The table lists 13 crystals that contain selenium with their bulk modulus, longitudinal speed of sound, mean nearest-neighbour distance and Debye temperature, calculated with PET-MAD-S 1.6 in UPET.

```
crystal         structure  bulk modulus (GPa)  longitudinal speed of sound (km/s)  mean nearest-neighbour distance (Å)  elastic Debye temperature (K)
Mg2Ge2SeC2S          Fmm2               85.47                                 6.1                               2.1252                            436
Zn4TeSeS2            P3m1               62.74                                 4.6                               2.3941                            290
Zn6Be4Te6SeS3          Pm               57.13                                 4.4                               2.3582                            287
Mg3Zn6Cd3Se8S4         Cm               56.67                                 4.4                               2.4307                            254
ZrWSe4                 Pc               90.24                                 4.3                               2.5777                            248
Zn7Te5SeS              Cm               51.03                                 4.0                               2.5206                            245
Cu2HgSiSe4          I-42m               62.89                                 4.0                               2.3822                            238
Mg5Hg3SeS7           P3m1               55.00                                 4.2                               2.4868                            229
ZnCdSe2             P-4m2               54.02                                 3.9                               2.5152                            224
Pb2SeS              Fd-3m               51.77                                 3.3                               3.0231                            195
ZnCd5TeSe5             Cm               47.07                                 3.5                               2.6054                            190
ZnHg4Se5              R3m               48.18                                 3.0                               2.6086                            157
ZnHg3Te3Se            R3m               42.12                                 2.8                               2.6987                            129
```

A tendency is seen for the longitudinal speed of sound to be lower in crystals whose mean nearest-neighbour distance is larger. ZrWSe4 and Cu2HgSiSe4 run against this. ZrWSe4 has the larger mean nearest-neighbour distance (2.5777 Å against 2.3822 Å), but its longitudinal speed of sound, 4.3 km/s, is higher than the 4.0 km/s of Cu2HgSiSe4. The largest mean nearest-neighbour distance in the table is found for Pb2SeS (3.0231 Å), the smallest for Mg2Ge2SeC2S (2.1252 Å).